### Crystals that contain germanium compared by density, Fermi velocity and volume per atom

The table below lists the density, Fermi velocity and volume per atom of 9 crystals that contain germanium, as calculated with PBEsol in VASP. Unlike the other quantities, the mean atomic mass is not calculated but derived from the chemical formula.

\begin{tabular}{lrrrr}
\hline
crystal & density (g/cm³) & mean atomic mass (u) & mean Fermi velocity (×10⁵ m/s) & volume per atom (Å³) \\
\hline
Ge2O (CdI2 type) & 6.335 & 53.8 & 9.728 & 14.091 \\
ZrVSiGe (Pmm2) & 6.323 & 60.7 & 3.059 & 15.945 \\
NbGe2 (I4/mmm) & 8.262 & 79.4 & 7.036 & 15.957 \\
NbSiGeC (P3m1) & 5.287 & 51.4 & 5.854 & 16.148 \\
TiNbGe (P3m1) & 6.971 & 71.1 & 2.955 & 16.944 \\
ZrTaSiGe (Pmmm) & 9.114 & 93.2 & 5.920 & 16.985 \\
Ge2SnC (P-4m2) & 5.966 & 69.0 & 5.640 & 19.204 \\
ZnCd2Ge (F-43m) & 7.761 & 90.7 & 9.697 & 19.409 \\
GeBiTe2 (P2/m) & 7.555 & 134.2 & 7.818 & 29.495 \\
\hline
\end{tabular}

At the extremes of the table are GeBiTe2, whose volume per atom of 29.495 Å³ is the largest volume per atom listed, and Ge2O, whose volume per atom of 14.091 Å³ is the smallest volume per atom. Crystals with a larger volume per atom tend, on the whole, to have a higher mean atomic mass as well. NbSiGeC departs from this trend. Its volume per atom is larger than that of ZrVSiGe (16.148 Å³ against 15.945 Å³), yet its mean atomic mass is lower (51.4 u against 60.7 u).